Calculated values for crystals of 5 elements: elastic constant C11, bulk modulus and elastic constant C13

For 17 crystals of 5 elements, the elastic constant C11, bulk modulus and elastic constant C13 were computed with UPET using PET-OMat-S. The values are collected in the table below.

| crystal | structure | C11 (GPa) | bulk modulus (GPa) | C13 (GPa) |
|---|---|---|---|---|
| TiTa2WC2N2 | P3m1 | 460.6 | 289.55 | 226.70 |
| NbWMo2Si2C2 | P3m1 | 334.7 | 236.91 | 170.88 |
| ZrTaNbVC4 | R3m | 481.6 | 263.93 | 166.48 |
| AlGaNi2Cu2Ru2 | P4mm | 201.5 | 178.66 | 154.13 |
| Mg2Ni4RhRuC2 | I4/mmm | 264.1 | 182.54 | 100.57 |
| LiFe3Co3Si3Ge | R3m | 297.6 | 169.15 | 83.03 |
| SrScMnFeO6 | R3 | 268.6 | 143.33 | 81.89 |
| Ni2AgAuPd2Sn2 | P3m1 | 96.7 | 84.41 | 64.79 |
| MgMn6AlGa2As3 | P-6m2 | 244.0 | 115.59 | 41.00 |
| In4B4As3PN4 | P3m1 | 211.1 | 110.44 | 39.83 |
| SrMnFeAsO6 | R3 | 213.4 | 94.32 | 38.74 |
| BaSrHf2Pd4Bi4 | R3m | 108.6 | 56.58 | 35.57 |
| Mg3Cd4HgSe4S4 | P3m1 | 71.3 | 48.65 | 34.18 |
| ScIn4SbAs5N | P3m1 | 59.1 | 45.91 | 33.90 |
| NaLiTaNbS6 | R3 | 77.6 | 36.20 | 20.23 |
| Ga4In4Bi3SbAs4 | R3m | 78.5 | 41.29 | 18.28 |
| Cs2CdPbBr2Cl4 | P4/mmm | 41.5 | 23.90 | 11.08 |

The table shows a general tendency for the bulk modulus to rise with the elastic constant C11, even if individual crystals depart from it. A comparison of MgMn6AlGa2As3 with AlGaNi2Cu2Ru2 runs the other way. With 244.0 GPa against 201.5 GPa, the elastic constant C11 of MgMn6AlGa2As3 is higher, while its bulk modulus, 115.59 GPa against 178.66 GPa, is lower. A mean elastic constant C11 of 385.2 GPa holds for the 4 crystals that contain carbon, and one of 151.5 GPa for all other entries.